**A table of volume per atom, Drude plasma energy and product of resistivity and mean free path for crystals that contain nitrogen**

We calculated the volume per atom, Drude plasma energy and product of resistivity and mean free path of 16 crystals that contain nitrogen with PBEsol in VASP, and the results are listed below.

| crystal | structure | volume per atom (Å³) | Drude plasma energy (eV) | resistivity × mean free path (×10⁻¹⁶ Ω m²) |
|---|---|---|---|---|
| Nb2WCN2 | Amm2 | 10.562 | 1.72 | 53.18 |
| Ti3N2 | R-3m | 10.943 | 2.49 | 22.14 |
| Y3MgN | Pm-3m | 22.415 | 2.65 | 20.28 |
| Ta2NbCN2 | Pm | 11.491 | 3.64 | 19.78 |
| Nb2MoCN2 | P-6m2 | 10.568 | 2.96 | 19.71 |
| HfIn2N3 | Immm | 12.970 | 3.64 | 18.24 |
| Zr2N | Pnnm | 15.745 | 4.00 | 14.18 |
| Nb2AlN | R-3m | 13.930 | 3.43 | 14.03 |
| Cd3PdN | Pm-3m | 17.563 | 4.63 | 13.69 |
| Nb2VCN2 | P3m1 | 10.129 | 3.51 | 13.52 |
| Hf2InN3 | Immm | 11.869 | 5.12 | 13.39 |
| VW2CN2 | P3m1 | 9.677 | 4.28 | 11.93 |
| TiNbCN | P3m1 | 10.508 | 3.79 | 10.15 |
| W2N | I4_1/amd | 11.944 | 5.63 | 8.30 |
| NbMoN | P3m1 | 12.773 | 6.34 | 7.41 |
| HfTiN2 | R-3m | 10.377 | 7.26 | 7.11 |

The product of resistivity and mean free path ranges from 7.11 ×10⁻¹⁶ Ω m² for HfTiN2 up to 53.18 ×10⁻¹⁶ Ω m² for Nb2WCN2. As a rule of thumb, the product of resistivity and mean free path tends to be smaller where the Drude plasma energy is higher. There are exceptions. Zr2N goes against this: its Drude plasma energy is higher than that of Nb2VCN2 (4.00 eV against 3.51 eV), yet its product of resistivity and mean free path is larger (14.18 ×10⁻¹⁶ Ω m² against 13.52 ×10⁻¹⁶ Ω m²). On average, the product of resistivity and mean free path is 24.47 ×10⁻¹⁶ Ω m² for the 3 crystals that contain tungsten and 14.89 ×10⁻¹⁶ Ω m² for the rest.